Crystals that contain chlorine: density and refractive index

For 13 crystals that contain chlorine I calculated the density and refractive index with PBEsol, using VASP. The results are in the table below.

\begin{tabular}{lrr}
\hline
crystal & density (g/cm³) & long-wavelength refractive index \\
\hline
LiH2ClO (Cmcm) & 1.871 & 1.7 \\
KClO3 (Pnma) & 2.358 & 1.5 \\
Na3BrCl2 (P-3m1) & 2.619 & 1.6 \\
K2PdCl4 (P4/mmm) & 2.712 & 1.7 \\
RbCl (rock salt) & 2.867 & 1.5 \\
Cs2KYCl6 (Fm-3m) & 2.958 & 1.6 \\
Rb4BrCl3 (Pm-3m) & 3.011 & 1.6 \\
CsNaCl2 (Cmcm) & 3.145 & 1.6 \\
Cs3As2Cl9 (P-3m1) & 3.474 & 2.0 \\
CsKAgSbCl6 (F-43m) & 3.504 & 2.2 \\
CsRb2Cl3 (P-3m1) & 3.661 & 1.7 \\
AgCl (rock salt) & 5.898 & 2.3 \\
Au2BrCl (I4\_1md) & 8.094 & 2.4 \\
\hline
\end{tabular}

Sorting by density puts the crystals roughly, but not exactly, in order of rising refractive index. One exception is RbCl: its density is higher than that of LiH2ClO (2.867 g/cm³ against 1.871 g/cm³), yet its refractive index is lower (1.5 against 1.7). A further case is CsNaCl2 compared with K2PdCl4. Its density is higher (3.145 g/cm³ versus 2.712 g/cm³), and still the refractive index comes out lower for CsNaCl2, at 1.6 against 1.7 for K2PdCl4. Of all entries, Au2BrCl has the highest density, at 8.094 g/cm³, and LiH2ClO has the lowest, at 1.871 g/cm³.